Point defects in crystals that contain nitrogen compared by substitution energy, distance to the site's neighbours and change in volume per atom

The 9 point defects in crystals that contain nitrogen in this table are compared by substitution energy, distance to the site's neighbours and change in volume per atom. The calculations used MACE-MPA-0+D3(BJ) and were run in MACE 0.3.16.

| crystal | crystal structure | defect | substitution energy (eV) | mean distance to neighbours (Å) | change in volume (%) |
|---|---|---|---|---|---|
| TiIN | Pmmn | Cl-doped, cell of 24 atoms | -0.9 | 2.486 | -0.8 |
| Al2Ga2P3N | C2 | O-doped, cell of 32 atoms | -2.3 | 2.110 | 0.4 |
| Si3Ge3N8 | C2 | C-doped, cell of 28 atoms | 2.5 | 1.839 | 0.9 |
| Si3N4 | Fd-3m | Bi-doped, cell of 28 atoms | 9.0 | 2.154 | 6.1 |
| Ca2NCl | R-3m | Si-doped, cell of 28 atoms | 3.5 | 2.723 | 5.9 |
| Mg2SiSnN4 | C2 | Ga-doped, cell of 32 atoms | 3.3 | 1.948 | 2.2 |
| Zr2SN2 | P6_3/mmc | Cl-doped, cell of 30 atoms | 0.3 | 2.994 | 0.6 |
| Al6As3P2N | P31m | Er-doped, cell of 36 atoms | -0.6 | 2.257 | 2.0 |
| AlN | wurtzite | O-doped, cell of 48 atoms | -1.9 | 1.964 | 0.4 |

Crystals with a higher substitution energy tend to have a larger change in volume per atom. The tendency does not hold for Cl-doped TiIN and O-doped Al2Ga2P3N. The substitution energy of Cl-doped TiIN, -0.9 eV, is higher than that of O-doped Al2Ga2P3N, -2.3 eV, but its change in volume per atom, -0.8 %, is smaller than the 0.4 % of O-doped Al2Ga2P3N. Bi-doped Si3N4 has the largest change in volume per atom in the table (6.1 %). The smallest change in volume per atom is found for Cl-doped TiIN (-0.8 %).

Defect energies are for neutral defects, with atoms exchanged with the pure elements.